## A table of extinction coefficient at 589 nm, onset of strong absorption and refractive index at 193 nm for crystals that contain arsenic

For 6 crystals that contain arsenic we list here the extinction coefficient at 589 nm, onset of strong absorption and refractive index at 193 nm, which were obtained from calculations with r2SCAN (shifted to the evGW0@r2SCAN gap), carried out in VASP 6.6.1.

| crystal | structure | extinction coefficient at 589 nm | onset of absorption above 10 per μm (eV) | refractive index at 193 nm |
|---|---|---|---|---|
| Sc2In2As3F3 | C2 | 0.711 | 1.93 | 1.382 |
| MgAs4 | P2_1/c | 0.457 | 2.12 | 1.643 |
| MgAs3P | Pc | 0.355 | 2.21 | 1.882 |
| MgAs2P2 | P2_1/c | 0.236 | 2.36 | 2.206 |
| AlGa4In3As8 | Pm | 0.198 | 2.59 | 1.736 |
| Mg2AsP7 | P1 | 0.112 | 2.80 | 2.586 |

Among these crystals the onset of strong absorption is highest for Mg2AsP7, at 2.80 eV, and lowest for Sc2In2As3F3, at 1.93 eV. The crystal that ranks first in extinction coefficient at 589 nm ranks last in onset of strong absorption, and so on through the whole table, so that the one ordering is the exact reverse of the other.